For this comparison I took 12 crystals of space group P6/mmm and calculated their volume per atom and density with PET-OMat-S, using UPET. I include the mean atomic mass for reference. It depends only on the formula.

\begin{tabular}{lrrr}
\hline
crystal & mean atomic mass (u) & volume per atom (Å³) & density (g/cm³) \\
\hline
CaGa2 & 59.8 & 22.28 & 4.461 \\
GaFe2 & 60.5 & 12.66 & 7.933 \\
LaGe2 & 94.7 & 24.43 & 6.437 \\
YAl3Ag2 & 64.3 & 19.28 & 5.534 \\
CaZn5 & 61.2 & 17.88 & 5.681 \\
MoO3 & 36.0 & 15.16 & 3.942 \\
LaPd5 & 111.8 & 18.81 & 9.871 \\
DyGa2 & 100.6 & 21.00 & 7.960 \\
Ti & 47.9 & 17.14 & 4.636 \\
BaPd5 & 111.6 & 19.88 & 9.318 \\
VB2 & 24.2 & 7.86 & 5.108 \\
GdCo3B2 & 59.3 & 10.96 & 8.981 \\
\hline
\end{tabular}

LaPd5 has the highest density here (9.871 g/cm³), while MoO3 sits at the other end with 3.942 g/cm³. The mean atomic mass and the density largely move in step: the higher the one, the higher the other, as a rule.

YAl3Ag2 and GdCo3B2 break the pattern. With 64.3 u, YAl3Ag2 has the higher mean atomic mass (against 59.3 u for GdCo3B2), while its density of 5.534 g/cm³ is lower than the 8.981 g/cm³ of GdCo3B2. I find the comparison between YAl3Ag2 and GdCo3B2 instructive. YAl3Ag2 has the heavier atoms, but each takes up 19.28 Å³, against 10.96 Å³ in GdCo3B2. Since density is the mean atomic mass divided by the volume per atom, that larger volume is what makes YAl3Ag2 the less dense crystal. CaGa2 and VB2 also go against the trend. With 59.8 u, the mean atomic mass of CaGa2 is higher than the 24.2 u of VB2, but its density is lower, at 4.461 g/cm³ compared with 5.108 g/cm³. Although the atoms of CaGa2 are heavier than those of VB2, it ends up less dense. Each atom in CaGa2 occupies 22.28 Å³, while in VB2 it occupies 7.86 Å³, and with density defined as mean atomic mass over volume per atom, this difference in volume decides the matter. Nearly equal mean atomic masses need not mean similar densities. CaGa2 has 59.8 u and 4.461 g/cm³, GaFe2 has 60.5 u and 7.933 g/cm³.